Here are 8 crystals of two elements with their density and volume per atom. The values were calculated with OLYP, using GPAW. Only the mean atomic mass is not a calculated value here. It is taken from the formula of each crystal.

| crystal | mean atomic mass (u) | density (g/cm³) | volume per atom (Å³) |
|---|---|---|---|
| SnO2 (rutile) | 50 | 6.6 | 12.6 |
| GaN (wurtzite) | 42 | 5.7 | 12.2 |
| InAs (wurtzite) | 95 | 5.2 | 30.3 |
| GaAs (wurtzite) | 72 | 4.9 | 24.4 |
| CdS (wurtzite) | 72 | 4.4 | 27.0 |
| GaP (wurtzite) | 50 | 3.9 | 21.6 |
| SiC (P6_3mc) | 20 | 3.2 | 10.5 |
| SiC (wurtzite) | 20 | 3.2 | 10.5 |

Look at GaN 12.2 Å³, GaP 21.6 Å³, GaAs 24.4 Å³, where just one element goes down the periodic table within its group. The volume per atom increases throughout. On the whole, the volume per atom goes up with the mean atomic mass: where the mean atomic mass is higher, the volume per atom is mostly larger too.